Each row is one of 15 films with (110) faces, and the columns give its electron affinity, band gap and ionisation energy as calculated with revTPSS using VASP. The structures themselves were relaxed with PBEsol, not with the method used for the values.

```
crystal         crystal structure                     film  electron affinity (eV)  band gap (eV)  ionisation energy (eV)
TiSnS4(110)                  Imma                    5.0 Å                     5.2          0.869                   6.043
BaCdTe2(110)                    –  10 Å, Cd at the surface                     5.2          0.484                   5.714
CuBS2(110)                  I-42d                    5.3 Å                     4.4          1.160                   5.604
CsCl(110)               CsCl type                    8.6 Å                     0.8          4.660                   5.449
AgBr(110)                       –  14 Å, Ag at the surface                     4.4          0.849                   5.297
GaAs(110)             zinc blende                    8.0 Å                     4.0          0.974                   4.981
Si(110)                   diamond          9.6 Å, H-capped                     3.7          1.030                   4.780
SiGe(110)             zinc blende          7.8 Å, H-capped                     3.4          1.211                   4.652
BaSrTe2(110)                    –  10 Å, Sr at the surface                     2.7          1.687                   4.351
NaSi2N3(110)               Cmc2_1                    4.8 Å                     1.3          2.937                   4.197
BaTe(110)                       –  10 Å, Ba at the surface                     2.4          1.587                   4.031
InAlN2(110)                P4/mmm                    4.4 Å                     3.5          0.231                   3.727
LaSO(110)                    Cmce                    8.0 Å                     1.5          2.161                   3.615
CsKSe(110)           half-Heusler                    5.7 Å                     1.1          2.002                   3.123
Rb2Ag5Br7(110)                  –  14 Å, Rb at the surface                     0.9          1.003                   1.862
```

- CsCl(110) has the largest band gap, 4.660 eV, and InAlN2(110) the smallest, 0.231 eV.
- Where the band gap is larger, the electron affinity is usually smaller.
- Rb2Ag5Br7(110) and BaSrTe2(110) break the rule: BaSrTe2(110) has a larger band gap (1.687 eV against 1.003 eV) and still a larger electron affinity (2.7 eV against 0.9 eV).